# Films with (11-20) faces, calculated work function and density of states near the Fermi level

Calculated values (LDA, GPAW 26.7.0) of the work function and density of states near the Fermi level for 12 films with (11-20) faces follow. The geometries come from a prior relaxation with PBEsol.

| crystal | crystal structure | film | work function (eV) | DOS within 0.2 eV of the Fermi level (states/eV per atom) |
|---|---|---|---|---|
| Si2GeC(11-20) | P3m1 | 3.4 Å | 4.70 | 0.103 |
| AlCu(11-20) | WC type | 9.7 Å | 4.28 | 0.293 |
| TiNbC2(11-20) | R-3m | 7.7 Å | 4.18 | 0.349 |
| Al6Ag(11-20) | R-3 | 7.5 Å | 4.31 | 0.366 |
| ScB2(11-20) | – | 11 Å, Sc at the surface | 3.93 | 0.385 |
| TaNbN2(11-20) | P-6m2 | 7.3 Å | 4.48 | 0.509 |
| TaN(11-20) | WC type | 7.3 Å | 4.65 | 0.523 |
| Hf2AsP(11-20) | P6_3/mmc | 7.4 Å | 4.34 | 0.558 |
| WP(11-20) | WC type | 6.4 Å | 4.89 | 0.604 |
| CoCuSn2(11-20) | P-3m1 | 6.0 Å | 4.43 | 0.722 |
| WMoN(11-20) | R3m | 4.3 Å | 4.48 | 0.805 |
| TiAl(11-20) | WC type | 8.5 Å | 3.62 | 0.920 |

Density of states near the Fermi level ranges from 0.103 states/eV per atom for Si2GeC(11-20) to 0.920 states/eV per atom for TiAl(11-20). In this table, density of states near the Fermi level and work function show no clear relation.